Germanium interstitials: calculated maximum shift of a host atom and defect formation energy

Each row of the table below is one of 12 germanium interstitials. The columns give the maximum shift of a host atom and defect formation energy, which we calculated with PBEsol in the unnamed plane-wave code.

| crystal | crystal structure | defect | max. shift of a host atom (Å) | defect formation energy (eV) |
|---|---|---|---|---|
| Ge2TeS | Pm | Ge interstitial, cell of 33 atoms | 0.81 | 0.899 |
| Si3Ge7C4 | R3m | Ge interstitial, cell of 43 atoms | 2.09 | 0.957 |
| Ge2Sn3C | P3m1 | Ge interstitial, cell of 25 atoms | 0.81 | 1.282 |
| Si4GeSn5 | R3m | Ge interstitial, cell of 31 atoms | 2.90 | 1.291 |
| Th2SiGe | Pmc2_1 | Ge interstitial, cell of 33 atoms | 0.57 | 1.907 |
| Si8Ge5Sn | R3m | Ge interstitial, cell of 43 atoms | 1.94 | 2.004 |
| SiGe6Sn | P3m1 | Ge interstitial, cell of 33 atoms | 1.79 | 2.089 |
| SiGe3Sn2 | P3m1 | Ge interstitial, cell of 25 atoms | 1.66 | 2.205 |
| Ge | P6_3/mmc | Ge interstitial, cell of 49 atoms | 0.09 | 2.772 |
| Si2Ge | P-3m1 | Ge interstitial, −1.2% biaxial strain in the (0001) plane, cell of 55 atoms | 0.15 | 3.410 |
| Pt2SiGe | Pmc2_1 | Ge interstitial, cell of 33 atoms | 2.26 | 3.899 |
| Si4GeC3 | Amm2 | Ge interstitial, cell of 49 atoms | 1.35 | 4.156 |

Of all the crystals, the Ge interstitial in Si4GeSn5 had the largest maximum shift of a host atom (2.90 Å), while the Ge interstitial in Ge had the smallest (0.09 Å). We looked for a trend between the maximum shift of a host atom and the defect formation energy and did not find one in this table.

In these calculations the defects carried no charge, and the energies assumed that atoms were exchanged with the pure elements.